**A look at crystals that contain vanadium through their formation energy and volume per atom**

Using SIESTA and the LDA method, we computed the formation energy and volume per atom for 13 crystals that contain vanadium, and the table gathers them in one place.

```
crystal    structure  formation energy (eV/atom)  volume per atom (Å³)
VO2           rutile                       -2.85                 9.386
Li3VO4          Pnma                       -2.70                10.344
NbVIr2O8        Pmmm                       -2.08                10.443
TaV7N8          Fmm2                       -1.81                 8.562
Ta2VN3         P-6m2                       -1.77                 9.773
Ta3NbV2N6         P3                       -1.76                10.397
NbVS4          P-6m2                       -1.24                17.187
V6AsN2          P312                       -0.78                11.836
NbVPC            R3m                       -0.68                12.132
NbVC            P2/m                       -0.52                12.009
Nb3VC2          P3m1                       -0.51                12.859
VWMo2Te8        P3m1                       -0.18                24.154
V13Co3        P4/mmm                       -0.14                11.961
```

- No crystal here exceeds VWMo2Te8 in volume per atom, which reaches 24.154 Å³, and none falls below TaV7N8, at 8.562 Å³.
- Crystals with a larger volume per atom tend to have a higher formation energy as well.
- One exception is NbVS4. Its volume per atom of 17.187 Å³ is larger than the 11.961 Å³ of V13Co3, but its formation energy, at -1.24 eV/atom, is lower than that of V13Co3, at -0.14 eV/atom.
- Another case of this kind involves Li3VO4 and TaV7N8. With a larger volume per atom of 10.344 Å³ against 8.562 Å³ for TaV7N8, Li3VO4 might be expected to follow the tendency, yet its formation energy of -2.70 eV/atom is lower than the -1.81 eV/atom found for TaV7N8.
- On average, the volume per atom is 9.577 Å³ for the 3 crystals that contain tantalum and 13.231 Å³ for the remaining ones.